## Calculated minimum optical phonon frequency and lattice parameter a for crystals of space group P31m that contain arsenic

The minimum optical phonon frequency and lattice parameter a in the following table were computed in tblite with GFN1-xTB, for 6 crystals of space group P31m that contain arsenic.

| crystal | min. optical phonon at Γ (cm⁻¹) | a (Å) |
|---|---|---|
| In6SbAs2P3 | 22.59 | 7.409 |
| In6As3P2N | 29.75 | 7.142 |
| Al2Ga3InAs6 | 33.76 | 6.956 |
| Ga5SbAs6 | 45.25 | 7.244 |
| Al6As3P2N | 68.97 | 6.609 |
| B6As5N | 149.26 | 5.533 |

- In6SbAs2P3 has the largest lattice parameter a in the table, 7.409 Å, and B6As5N the smallest, 5.533 Å.
- On the whole, the minimum optical phonon frequency tends to be lower where the lattice parameter a is larger.
- Ga5SbAs6 and In6As3P2N go against this. The lattice parameter a of Ga5SbAs6 is larger (7.244 Å against 7.142 Å), but its minimum optical phonon frequency is higher than that of In6As3P2N (45.25 cm⁻¹ against 29.75 cm⁻¹).

Whether every one of these crystals can be made is not something these calculations can tell us, and a few exist only on paper.